## Table of lattice parameter a and transverse speed of sound for crystals with the rock-salt structure

In this exercise we look at 16 crystals with the rock-salt structure. Their lattice parameter a and transverse speed of sound were calculated with PBEsol, using GPAW, and are listed in the table.

```
crystal  a (Å)  transverse speed of sound (km/s)
AgBr      5.68                             1.240
SnTe      6.28                             2.173
PbSe      6.10                             1.876
SiC       4.04                             7.245
GeSb      5.72                             2.316
PbS       5.89                             2.069
MgO       4.22                             5.941
SnC       4.73                             3.640
GeC       4.35                             4.181
SnO       5.03                             1.807
AgI       6.00                             1.387
ZrP       5.23                             3.875
PbTe      6.43                             1.818
MgSe      5.45                             3.241
GeTe      5.90                             2.689
InP       5.45                             2.609
```

The transverse speed of sound ranges from 1.240 km/s for AgBr to 7.245 km/s for SiC. A larger lattice parameter a mostly goes with a lower transverse speed of sound in this table. Against this tendency, GeTe has a larger lattice parameter a than SnO (5.90 Å against 5.03 Å) and still a higher transverse speed of sound (2.689 km/s against 1.807 km/s). Likewise, SnTe does not fit the pattern when set beside AgBr. Its lattice parameter a is larger (6.28 Å against 5.68 Å), yet the transverse speed of sound of SnTe is higher than that of AgBr, 2.173 km/s against 1.240 km/s. The series GeTe 2.689 km/s, SnTe 2.173 km/s, PbTe 1.818 km/s replaces one element by the next in its group, and each step lowers the transverse speed of sound. A mean transverse speed of sound of 5.022 km/s is found for the 3 crystals that contain carbon, and one of 2.542 km/s for the others.